## Crystals that contain bismuth: calculated volume per atom and minimum direct gap

We calculated the volume per atom and minimum direct gap of 13 crystals that contain bismuth with r2SCAN+D3(BJ) in the unnamed plane-wave code. The results are collected in the table below.

| crystal | structure | volume per atom (Å³) | minimum direct gap (eV) |
|---|---|---|---|
| AlBiO3 | R-3c | 10.64 | 3.1 |
| CaBiAsO6 | P312 | 12.93 | 2.5 |
| InBiO3 | R3c | 14.28 | 3.7 |
| Bi2O3 | P-3m1 | 15.15 | 1.9 |
| BaBiAsO6 | P312 | 15.34 | 2.3 |
| InBiS3 | R3m | 24.16 | 1.5 |
| AgBiP2Se6 | R-3 | 25.60 | 1.7 |
| SrAgBiSe3 | P2_1/m | 26.88 | 1.3 |
| AuBiCl4 | Cmmm | 28.58 | 1.3 |
| Bi2TeSe2 | R-3m | 30.84 | 1.0 |
| InBiTe3 | R3m | 33.18 | 1.1 |
| Bi5SbTe9 | Cm | 34.66 | 0.6 |
| Bi2Te3 | R3m | 35.38 | 0.6 |

In general, the volume per atom is smaller where the minimum direct gap is larger, although there are exceptions. The tendency does not hold for InBiO3 and AlBiO3. For InBiO3, the minimum direct gap is 3.7 eV and the volume per atom is 14.28 Å³. For AlBiO3, they are 3.1 eV and 10.64 Å³. So InBiO3 has the larger minimum direct gap but the larger volume per atom. The mean volume per atom is 13.67 Å³ for the 5 crystals that contain oxygen and 29.91 Å³ for the crystals that do not. The largest volume per atom in the table belongs to Bi2Te3 (35.38 Å³), and the smallest to AlBiO3 (10.64 Å³).

Calculations of this kind do not show whether all of these crystals can be made. Some of them exist only on paper.